## Comparison of crystals that contain lithium by calculated Young's modulus, elastic constant C33 and minimum optical phonon frequency

For 13 crystals that contain lithium, the Young's modulus, elastic constant C33 and minimum optical phonon frequency were calculated with PET-OMAD-S using UPET 0.3.1, and the results are given in the table.

| crystal | structure | Young's modulus (GPa) | C33 (GPa) | min. optical phonon at Γ (cm⁻¹) |
|---|---|---|---|---|
| Li2TaSbO6 | P4/m | 240.17 | 453.94 | −178.99 |
| NaLiAl2Se4 | P4/mmm | 86.30 | 154.40 | −75.37 |
| Li4AsI | I4/mmm | 32.21 | 82.33 | −59.30 |
| Li2NbSbSe6 | R-3 | 47.22 | 76.62 | −35.47 |
| Li2AgAuSn2 | P-6m2 | 25.34 | 105.14 | 20.65 |
| SrLi4Se2I2 | P4/mmm | 30.06 | 40.29 | 22.93 |
| LiI | wurtzite | 9.91 | 21.30 | 26.38 |
| LiMg2Pt | P6_3/mmc | 66.01 | 131.25 | 63.97 |
| BaLi2Ga2 | I4/mmm | 36.63 | 48.96 | 69.90 |
| LiBiSe2 | R-3m | 55.60 | 54.35 | 72.04 |
| Li2AlGa2As | P3m1 | 64.75 | 82.74 | 76.65 |
| LiMoSe2 | R-3m | 84.52 | 117.25 | 157.05 |
| Li2MoSnO6 | R3 | 201.74 | 243.58 | 161.02 |

The minimum optical phonon frequency and the Young's modulus do not appear to be related in any systematic way here. Values of the minimum optical phonon frequency range from −178.99 cm⁻¹ for Li2TaSbO6 to 161.02 cm⁻¹ for Li2MoSnO6.

In the table, negative phonon frequencies denote imaginary frequencies, which indicate that the structure is not stable in this form.